Values of volume per atom and minimum direct gap calculated for crystals of three elements

Listed below are the volume per atom and minimum direct gap of 12 crystals of three elements, as calculated with LDA using VASP. The mean atomic mass is not a calculated quantity. It follows directly from the chemical formula.

| crystal | mean atomic mass (u) | volume per atom (Å³) | minimum direct gap (eV) |
|---|---|---|---|
| Ba2PCl (R-3m) | 85 | 32.60 | 0.836 |
| SrCaS2 (R-3m) | 48 | 23.71 | 2.686 |
| Li2InCl5 (I4/m) | 38 | 20.54 | 2.776 |
| NaAlGe (half-Heusler) | 41 | 20.30 | 0.386 |
| B3SbP2 (Imm2) | 36 | 13.18 | 0.768 |
| InAlN2 (I-42d) | 42 | 12.44 | 1.516 |
| Al3InN4 (P3m1) | 31 | 11.41 | 1.509 |
| Si3Ge3N8 (Pm) | 30 | 11.21 | 3.518 |
| TiGeO3 (cubic perovskite) | 34 | 11.07 | 2.098 |
| Si2GeN4 (P2_1/m) | 26 | 10.90 | 3.937 |
| Ga3AlN4 (P-43m) | 37 | 10.89 | 2.533 |
| ScBN2 (Pna2_1) | 21 | 8.82 | 1.776 |

In general, a larger volume per atom is accompanied by a higher mean atomic mass. Counter to this tendency, the mean atomic mass of Al3InN4 (31 u) is lower than that of Ga3AlN4 (37 u), even though the volume per atom of Al3InN4 is larger (11.41 Å³ vs 10.89 Å³). A mean volume per atom of 10.95 Å³ is obtained for the 6 crystals that contain nitrogen, compared with 20.23 Å³ for the rest. The volume per atom ranges from 8.82 Å³ for ScBN2 to 32.60 Å³ for Ba2PCl.